### Table of refractive index and band gap for crystals of three elements

The table below lists the refractive index and band gap of 10 crystals of three elements, calculated with PBE+D3(BJ) in VASP. The column for mean atomic mass needs no calculation, since it follows from the chemical formula.

| crystal | structure | long-wavelength refractive index | mean atomic mass (u) | band gap (eV) |
|---|---|---|---|---|
| Au2IBr | I4_1md | 2.387 | 150 | 1.71 |
| RbCdF3 | cubic perovskite | 1.548 | 51 | 3.16 |
| ZrHf2S6 | P-3m1 | 3.071 | 71 | 0.74 |
| AlGaCl6 | C2 | 1.822 | 39 | 3.72 |
| RbKCl2 | P4/mmm | 1.528 | 49 | 5.04 |
| LiBiO2 | P4mm | 2.573 | 62 | 1.51 |
| TlSbO2 | P4mm | 2.723 | 90 | 1.14 |
| Sn3PbI8 | P-3m1 | 2.615 | 132 | 1.78 |
| LiAsO2 | P4mm | 2.635 | 28 | 1.23 |
| Li2ICl | P4mm | 1.868 | 44 | 4.67 |

Taken as a whole, the table shows a tendency for the refractive index to be lower in crystals whose band gap is larger. For Li2ICl (band gap 4.67 eV, refractive index 1.868) and RbCdF3 (band gap 3.16 eV, refractive index 1.548), the tendency fails: the larger band gap belongs to Li2ICl, yet its refractive index is higher.